The table below lists the maximum atomic spin moment, formation energy and volume per atom of 7 crystals that contain copper, calculated with PBEsol in the unnamed plane-wave code.

```
crystal                 max. spin moment of an atom (μB)  formation energy (eV/atom)  volume per atom (Å³)
CuSiO3 (Imm2)                                      0.512                      -1.761                  8.63
Ba4Co2Cu4SeS3O4 (Amm2)                             1.692                      -1.360                 16.61
Zn5CuO6 (P3m1)                                     0.237                      -1.278                 11.67
VCuBr2F (P2/m)                                     1.942                      -0.931                 19.07
KEuCu5Pd5 (Cmm2)                                   6.605                      -0.162                 16.52
MnCuTe2 (P4/mmm)                                   3.804                       0.043                 20.73
Co9Cu5 (P3m1)                                      1.644                       0.080                 10.71
```

Where the maximum atomic spin moment is larger, the volume per atom is in most cases larger too. Compared with VCuBr2F, KEuCu5Pd5 has the larger maximum atomic spin moment (6.605 μB against 1.942 μB), but its volume per atom, 16.52 Å³, is smaller than the 19.07 Å³ of VCuBr2F.